This brief covers 17 sheets that contain selenium. For each, it gives electron affinity and band gap. The values come from r2SCAN calculations run in VASP 6.6.1. All crystal structures come from an earlier relaxation with PBE.

| crystal | electron affinity (eV) | band gap (eV) |
|---|---|---|
| GaSe | 3.84 | 2.257 |
| PtSnSe4 | 4.74 | 1.078 |
| ZrHfTeSeS2 | 5.22 | 0.320 |
| La2MnTe2Se2 | 4.80 | 1.547 |
| Ga3Se2S | 3.81 | 2.407 |
| MoSe2 | 3.99 | 1.550 |
| MnSb2Te2Se2 | 4.44 | 0.765 |
| Ge4TeSe2S | 3.33 | 1.246 |
| In3Se2S | 4.45 | 1.884 |
| BiSb3Te2Se4 | 4.72 | 1.075 |
| MnBi2Te2Se2 | 4.47 | 1.071 |
| TiSnTeSe2S | 5.59 | 0.204 |
| Al3Se2S | 3.86 | 2.334 |
| GeSn2Se6 | 5.54 | 0.634 |
| InBiTe2Se | 4.95 | 0.655 |
| Bi2Sb2Te3SeS2 | 4.70 | 0.850 |
| BiSb3Te2Se2S2 | 4.81 | 1.148 |

Sorting by electron affinity roughly reverses the order by band gap. The crystals with a larger electron affinity mostly show a smaller band gap. The trend fails for La2MnTe2Se2 and MnSb2Te2Se2. By electron affinity, La2MnTe2Se2 is ahead: 4.80 eV against 4.44 eV. By band gap, the result is larger for La2MnTe2Se2: 1.547 eV against 0.765 eV. The 3 crystals that contain tin have a mean electron affinity of 5.29 eV. The others average 4.38 eV. MnSb2Te2Se2 and In3Se2S match closely in electron affinity (4.44 eV, 4.45 eV). They part clearly in band gap (0.765 eV, 1.884 eV).